Crystals of space group Imm2: density of states near the Fermi level and density

This table lists the density of states near the Fermi level and density of 12 crystals of space group Imm2, calculated with PBE in CP2K.

| crystal | DOS within 0.2 eV of the Fermi level (states/eV per atom) | density (g/cm³) |
|---|---|---|
| Si2C | 0.1 | 2.898 |
| VSi4SnC4 | 0.4 | 4.093 |
| Si4GeSnC4 | 0.1 | 4.439 |
| TiVP2 | 0.9 | 4.623 |
| CaZrGa2Si2 | 0.3 | 4.714 |
| SiGe5Sn4 | 0.1 | 5.005 |
| CoNiRuSi6 | 0.4 | 5.196 |
| SnBi2Se2S | 0.5 | 7.211 |
| Cd2ReC2 | 0.4 | 7.444 |
| Hf2Ti3SiCN3 | 0.4 | 7.506 |
| HfTiNbN3 | 0.3 | 9.328 |
| ZrHfNb2WN5 | 0.3 | 10.620 |

The values of the density of states near the Fermi level and of the density appear unrelated across these crystals. For the 3 crystals that contain hafnium, the density averages 9.151 g/cm³. The other crystals average 5.069 g/cm³.

Users should be aware that some crystals in this set exist only on paper, and that calculations of this kind do not show whether every crystal can be made.